Crystals of space group Immm: calculated band gap, Young's modulus and transverse speed of sound

Below are 17 crystals of space group Immm with their band gap, Young's modulus and transverse speed of sound, as calculated using VASP with PBEsol.

| crystal | band gap (eV) | Young's modulus (GPa) | transverse speed of sound (km/s) |
|---|---|---|---|
| HfSi3O8 | 3.5 | 374 | 4.98 |
| HfTi4N5 | 0.0 | 467 | 5.03 |
| KC | 3.2 | 20 | 2.11 |
| W3SnO8 | 0.0 | 242 | 3.09 |
| Sc2TeS2 | 0.5 | 80 | 2.88 |
| Cs2PtS2 | 1.1 | 46 | 1.68 |
| Ba2PdO3 | 0.0 | 123 | 2.61 |
| YSc2N3 | 0.0 | 352 | 5.41 |
| NiW2B2 | 0.0 | 521 | 3.77 |
| CaMg3H8 | 2.5 | 54 | 3.74 |
| Hf2AlSi2 | 0.0 | 219 | 3.13 |
| Mg4CdO5 | 2.3 | 241 | 4.53 |
| K2TiO3 | 0.9 | 123 | 3.75 |
| Li2PtO2 | 1.6 | 123 | 2.48 |
| Mg3Zn2Se5 | 0.4 | 96 | 2.72 |
| Hf3Ti2C5 | 0.0 | 446 | 4.27 |
| SiGe3O8 | 2.3 | 367 | 5.06 |

Crystals with a higher transverse speed of sound mostly have a higher Young's modulus as well, though not in every case. One exception: YSc2N3 has the higher transverse speed of sound (5.41 km/s against 3.77 km/s for NiW2B2), yet its Young's modulus (352 GPa) is lower than that of NiW2B2 (521 GPa).